Calculated minimum direct gaps for crystals of three elements

For 9 crystals of three elements, minimum direct gaps were computed using DSH in VASP 6.6.1, and the results are collected below. Structures used here were first relaxed at the r2SCAN level. No calculation lies behind the mean atomic mass. It is fixed by the composition in the formula.

```
crystal           mean atomic mass (u)  minimum direct gap (eV)
Rb2SeCl6 (Fm-3m)                  51.4                      4.6
K3TeF (Pm-3m)                     52.8                      4.3
Na3TeF (Pm-3m)                    43.1                      4.3
Cs3TeF (Pm-3m)                   109.1                      3.8
MgZnSe2 (R3m)                     61.9                      3.3
Al3InN4 (P3m1)                    31.5                      3.1
MgZnTe2 (R3m)                     86.2                      2.7
ZnGeN2 (R-3m)                     41.5                      2.6
AlAgSe2 (R-3m)                    73.2                      2.3
```

Plotted against each other, minimum direct gap and mean atomic mass show no clear pattern for these crystals. The minimum direct gap ranges from 2.3 eV for AlAgSe2 to 4.6 eV for Rb2SeCl6. Mean minimum direct gap: 4.1 eV for the 3 crystals that contain fluorine, 3.1 eV for all others.